This table holds effective electron mass, effective hole mass, density and volume per atom of 7 crystals that contain tungsten. None of it is measured. I calculated everything with r2SCAN+D3(BJ) in the unnamed plane-wave code.

```json
[
  {"crystal": "WTeSe", "structure": "P-6m2", "electron mass (mₑ)": 0.435, "hole mass (mₑ)": 0.626, "density (g/cm³)": 9.45, "volume per atom (Å³)": 22.9},
  {"crystal": "WMoTe2Se2", "structure": "P-6m2", "electron mass (mₑ)": 0.640, "hole mass (mₑ)": 0.625, "density (g/cm³)": 8.40, "volume per atom (Å³)": 22.8},
  {"crystal": "WMoTe2S2", "structure": "Cm", "electron mass (mₑ)": 0.544, "hole mass (mₑ)": 1.353, "density (g/cm³)": 7.49, "volume per atom (Å³)": 22.1},
  {"crystal": "WSeS", "structure": "P-3m1", "electron mass (mₑ)": 0.535, "hole mass (mₑ)": 0.753, "density (g/cm³)": 8.49, "volume per atom (Å³)": 19.2},
  {"crystal": "WMoSe2S2", "structure": "P-6m2", "electron mass (mₑ)": 0.589, "hole mass (mₑ)": 0.771, "density (g/cm³)": 7.25, "volume per atom (Å³)": 19.2},
  {"crystal": "WS2", "structure": "P6_3/mmc", "electron mass (mₑ)": 0.534, "hole mass (mₑ)": 0.643, "density (g/cm³)": 7.64, "volume per atom (Å³)": 18.0},
  {"crystal": "W3MoS8", "structure": "P-6m2", "electron mass (mₑ)": 0.655, "hole mass (mₑ)": 0.687, "density (g/cm³)": 6.97, "volume per atom (Å³)": 17.9}
]
```

WTeSe has the largest volume per atom in the table, 22.9 Å³. W3MoS8 has the smallest, 17.9 Å³. The volume per atom and the density tend to rise together in this table. One exception: WMoTe2S2 has a larger volume per atom than WSeS, 22.1 Å³ against 19.2 Å³, but its density is lower, 7.49 g/cm³ against 8.49 g/cm³. The relation used: density equals mean atomic mass (u) divided by volume per atom (Å³), times 1.6605 for g/cm³.